## Calculated volumes per atom of crystals of two elements

What follows is a table of volumes per atom for 8 crystals of two elements, computed with VASP at the PW91 level. No calculation is needed for the mean atomic mass, which is obtained from the composition given by the formula.

```
crystal    structure  mean atomic mass (u)  volume per atom (Å³)
TiPd          P4/mmm                 77.14                 15.62
TiO           P4/mmm                 31.93                 16.58
LiPd         WC type                 56.68                 14.10
WC           WC type                 97.93                 10.60
SnSe2      CdI2 type                 92.22                 29.44
BaS        rock salt                 84.70                 33.55
VS2        CdI2 type                 38.35                 18.80
ZnS      zinc blende                 48.72                 20.17
```

The mean atomic masses do not follow the volumes per atom in any clear way across this set.